The entries in the table are the volume per atom and density of 13 crystals of space group I4/mcm that contain oxygen, computed with rigid-ion Morse in LAMMPS 22 Jul 2025.

```
crystal  volume per atom (Å³)  density (g/cm³)
BaSnO3                   14.0             7.19
SrSnO3                   13.4             6.31
Ba3SnO5                  18.7             6.03
Ba3SiO5                  17.0             5.65
CaSnO3                   12.5             5.47
SrZrO3                   14.1             5.34
ZrZnO3                   12.9             5.27
TiZnO3                   10.6             5.05
MgGeO3                    9.8             4.93
MgZrO3                   12.9             4.23
ScAlO3                    9.9             4.03
CaTiO3                   11.3             4.00
MgTiO3                   10.6             3.77
```

Of the crystals listed, Ba3SnO5 has the largest volume per atom, 18.7 Å³, and MgGeO3 the smallest, 9.8 Å³. There is a general tendency in the table for the volume per atom to be larger when the density is higher. MgGeO3 and CaTiO3 show that the rule can fail. The density is higher for MgGeO3 (4.93 g/cm³) than for CaTiO3 (4.00 g/cm³), whereas the volume per atom is smaller for MgGeO3 (9.8 Å³) than for CaTiO3 (11.3 Å³). We obtain the density by dividing the mean atomic mass by the volume per atom. Taking the mass in u and the volume in Å³, the quotient times 1.6605 is the density in g/cm³.